### Table of calculated ionisation energy and electron affinity for single layers

Calculations with GPAW 26.7.0 at the r2SCAN level yielded the ionisation energy and electron affinity reported below for 10 single layers. Prior to these calculations, all structures were relaxed with PBE.

| crystal | ionisation energy (eV) | electron affinity (eV) |
|---|---|---|
| FeCl3 | 7.88 | 6.51 |
| CuAuO4F2 | 7.31 | 6.04 |
| SnO2 | 8.75 | 5.61 |
| HfPtS4 | 6.40 | 5.29 |
| Zr2Hf2Te3Se3S2 | 5.33 | 5.03 |
| Hf6TeSeS10 | 5.98 | 5.00 |
| ZrHfTe2Se2 | 4.94 | 4.87 |
| CdHgBr4 | 7.48 | 4.80 |
| Sc2Te3 | 5.69 | 4.76 |
| WMoTe4 | 4.93 | 3.80 |

Of all entries, FeCl3 shows the largest electron affinity, 6.51 eV, and WMoTe4 the smallest, 3.80 eV. Across the table, the ionisation energy generally follows the electron affinity: where the electron affinity is larger, the ionisation energy is usually higher too.

Not all pairs follow the trend. For Zr2Hf2Te3Se3S2, the electron affinity is larger than for CdHgBr4 (5.03 eV against 4.80 eV), while the ionisation energy of Zr2Hf2Te3Se3S2 (5.33 eV) is lower than that of CdHgBr4 (7.48 eV). A mean electron affinity of 4.69 eV is found for the 5 crystals that contain tellurium, against 5.65 eV for the remaining crystals.